Calculated change in volume per atom and density of states near the Fermi level for silver-doped crystals

Below are change in volume per atom and density of states near the Fermi level of 14 silver-doped crystals. All values were calculated with r2SCAN in the unnamed code.

```
crystal     crystal structure                      defect  change in volume (%)  DOS within 0.4 eV of the Fermi level (states/eV per atom)
CoNi4Si10                Immm  Ag-doped, cell of 30 atoms                   4.0                                                        0.2
LaCuO3                   R-3c  Ag-doped, cell of 40 atoms                   2.3                                                        0.2
MnAl2FeRh4             P4/mmm  Ag-doped, cell of 32 atoms                   1.0                                                        0.3
Al3Ru4Mo               I4/mmm  Ag-doped, cell of 32 atoms                   1.0                                                        0.3
LaIrSi3                  I4mm  Ag-doped, cell of 25 atoms                   1.3                                                        0.3
GaPt5P                 P4/mmm  Ag-doped, cell of 28 atoms                   0.8                                                        0.3
LuInAu2               Heusler  Ag-doped, cell of 32 atoms                   0.1                                                        0.3
Ti3IrSi4                   Pm  Ag-doped, cell of 32 atoms                   1.6                                                        0.5
LaCd2Ru2B              P4/mmm  Ag-doped, cell of 24 atoms                   1.2                                                        0.5
Ir3Mo                P6_3/mmc  Ag-doped, cell of 24 atoms                   0.7                                                        0.6
SrHg                CsCl type  Ag-doped, cell of 32 atoms                  -0.3                                                        0.7
MnNi4Pd2Pt               P4mm  Ag-doped, cell of 32 atoms                   0.2                                                        0.9
PtMo3                   Pm-3n  Ag-doped, cell of 32 atoms                   0.2                                                        0.9
V                         bcc  Ag-doped, cell of 54 atoms                   0.6                                                        1.5
```

Of all entries, Ag-doped CoNi4Si10 has the largest change in volume per atom, 4.0 %, and Ag-doped SrHg the smallest change in volume per atom, -0.3 %. Crystals with a higher density of states near the Fermi level mostly have a smaller change in volume per atom, with some exceptions.

Compare Ag-doped Ir3Mo and Ag-doped LuInAu2. Ag-doped Ir3Mo has a higher density of states near the Fermi level (0.6 states/eV per atom vs 0.3 states/eV per atom), but its change in volume per atom is larger: 0.7 % vs 0.1 %. The 3 crystals that contain silicon have a mean change in volume per atom of 2.3 %, the rest 0.7 %.